**Crystals of space group P4/mmm that contain bromine: volume per atom and density**

Listed below are the volume per atom and density of 14 crystals of space group P4/mmm that contain bromine, as calculated with PET-OMat-S+D3(BJ) in UPET 0.3.1. Unlike the other columns, the mean atomic mass was not calculated but taken from the formula.

| crystal | volume per atom (Å³) | density (g/cm³) | mean atomic mass (u) |
|---|---|---|---|
| RbKIBr | 42.43 | 3.24 | 82.84 |
| CsNaPb2Br6 | 42.37 | 4.11 | 104.97 |
| CsRbPb2Br6 | 41.38 | 4.46 | 111.22 |
| Cs2SnPbBr6 | 40.59 | 4.38 | 107.12 |
| Rb2SnPbBr6 | 40.08 | 4.04 | 97.63 |
| CsPbBr2Cl | 39.85 | 4.46 | 107.07 |
| CsRbSn2Br6 | 39.20 | 3.96 | 93.52 |
| CsPbBrCl2 | 38.11 | 4.28 | 98.18 |
| CsCaBrCl2 | 33.22 | 3.24 | 64.76 |
| Rb2ScAgBr6 | 32.54 | 4.10 | 80.32 |
| K2SrH2Br2 | 31.24 | 2.49 | 46.81 |
| KAgBr2 | 28.66 | 4.44 | 76.69 |
| Li2BrCl | 17.73 | 3.03 | 32.31 |
| LuBi2BrO4 | 16.81 | 9.10 | 92.10 |

Sorting by volume per atom brings out a trend: the mean atomic mass is mostly higher where the volume per atom is larger, even if not in every case. Against this tendency, RbKIBr has a larger volume per atom than CsPbBr2Cl (42.43 Å³ against 39.85 Å³) but a lower mean atomic mass (82.84 u against 107.07 u). CsCaBrCl2 and LuBi2BrO4 form a further exception. The volume per atom of CsCaBrCl2, 33.22 Å³, is larger than the 16.81 Å³ of LuBi2BrO4, whereas the mean atomic mass of CsCaBrCl2, 64.76 u, is lower than the 92.10 u of LuBi2BrO4.